A comparison of volume per atom and elastic constant C11 across crystals that contain aluminium

This table summarizes calculated values of volume per atom and elastic constant C11 for 9 crystals that contain aluminium. Each value comes from PET-OMAD-S, as implemented in UPET.

```
crystal                volume per atom (Å³)  C11 (GPa)
YAl2GaN4 (I4/mmm)                     10.48        301
Al3Ga2AsN4 (R3m)                      12.69        218
AlGaIn2N4 (P3m1)                      13.17        245
YAl2In2N5 (I-4m2)                     13.72        272
Al2W3Mo3 (R32)                        15.04        405
Al4SbPS3 (P-6m2)                      20.38        147
ZrAlAu (half-Heusler)                 20.39        196
Al2InSbAs2 (I-4m2)                    26.63        103
AlIn6Sb7 (I-4m2)                      33.77         77
```

In terms of elastic constant C11, the table spans from AlIn6Sb7, at 77 GPa, up to Al2W3Mo3, at 405 GPa. Crystals with a higher elastic constant C11 tend to have a smaller volume per atom. An example of an exception is provided by Al2W3Mo3 and Al3Ga2AsN4. The elastic constant C11 is higher for Al2W3Mo3 (405 GPa) than for Al3Ga2AsN4 (218 GPa), but the volume per atom is larger for Al2W3Mo3, at 15.04 Å³ against 12.69 Å³. Averaged over the 3 crystals that contain antimony, the elastic constant C11 is 109 GPa, while the remaining crystals average 273 GPa.